This table gives band gap and ionisation energy for 7 sheets that contain selenium. They were computed in VASP at the optB86b-vdW level. Geometries were taken from a prior relaxation with rev-vdW-DF2.

| crystal | form | band gap (eV) | ionisation energy (eV) |
|---|---|---|---|
| ZrSn2Se6 | 2 layers | 0.21 | 6.00 |
| PtSeS | 3 layers | 0.35 | 5.32 |
| ZrSe2 | 2 layers | 0.35 | 5.70 |
| GeSe | 4 layers | 0.84 | 4.67 |
| WTeSe | 2 layers | 1.07 | 4.94 |
| MoTeSe | single layer | 1.16 | 5.19 |
| Ge2SeS | 2 layers | 1.20 | 4.85 |

The ionisation energy is highest for ZrSn2Se6 (6.00 eV) and lowest for GeSe (4.67 eV). Crystals with a larger band gap mostly have a lower ionisation energy. Compare MoTeSe and GeSe: the band gap is 1.16 eV for MoTeSe and 0.84 eV for GeSe, while the ionisation energy is 5.19 eV and 4.67 eV. So the crystal with the larger band gap here has the higher ionisation energy.